Crystals of space group P3m1 that contain palladium: density, formation energy and mean nearest-neighbour distance

For 15 crystals of space group P3m1 that contain palladium we calculated the density, formation energy and mean nearest-neighbour distance with PBE, using the unnamed plane-wave code, and the results are collected in the following table. Unlike the other columns, the mean atomic mass is not calculated here but taken from the formula.

| crystal | mean atomic mass (u) | density (g/cm³) | formation energy (eV/atom) | mean nearest-neighbour distance (Å) |
|---|---|---|---|---|
| PdPtSi | 110 | 11.727 | −0.631 | 2.447 |
| PdPtSnBi | 157 | 11.801 | −0.396 | 2.788 |
| TiPd6Si3Ge3 | 76 | 7.938 | −0.341 | 2.528 |
| CoPdRuSi6 | 48 | 5.461 | −0.322 | 2.367 |
| In2AgAu6Pd | 163 | 13.053 | −0.082 | 2.759 |
| In2Au6PdBi | 173 | 13.042 | −0.071 | 2.800 |
| In2CuAu6Pd | 158 | 13.043 | −0.054 | 2.715 |
| In2Au4Pd3Sb3 | 142 | 9.936 | −0.017 | 2.743 |
| In3Cu2Au4Pd3 | 132 | 10.933 | 0.006 | 2.607 |
| Cu2Au4Pd3Sn3 | 133 | 10.894 | 0.027 | 2.616 |
| In2CoAu6Pd | 158 | 13.071 | 0.042 | 2.707 |
| CoPd | 83 | 10.259 | 0.066 | 2.560 |
| Cu2Au4Pd3Sb3 | 133 | 10.514 | 0.078 | 2.634 |
| Ni2Au4Pd3Sb3 | 132 | 10.903 | 0.080 | 2.594 |
| Co2Au4Pd3Sb3 | 133 | 10.931 | 0.123 | 2.588 |

In2CoAu6Pd has the highest density here, 13.071 g/cm³, while CoPdRuSi6 has the lowest density, 5.461 g/cm³. Crystals with a higher density mostly have a higher mean atomic mass as well.

Not every pair fits. PdPtSi has a density of 11.727 g/cm³ and In2Au4Pd3Sb3 one of 9.936 g/cm³, so the density of PdPtSi is higher, but the mean atomic mass of PdPtSi is lower: 110 u, compared with 142 u for In2Au4Pd3Sb3. The atoms of In2Au4Pd3Sb3 are heavier on average, yet each takes up 23.7 Å³, compared with 15.6 Å³ for PdPtSi. Density is the mean atomic mass divided by the volume per atom, and here the difference in volume is large enough to make In2Au4Pd3Sb3 the less dense crystal. If we split the table, the 3 crystals that contain silicon come to a mean density of 8.375 g/cm³, compared with 11.532 g/cm³ for the others. Since PBE usually overestimates volumes a little, the densities obtained from it are usually slightly lower than measured.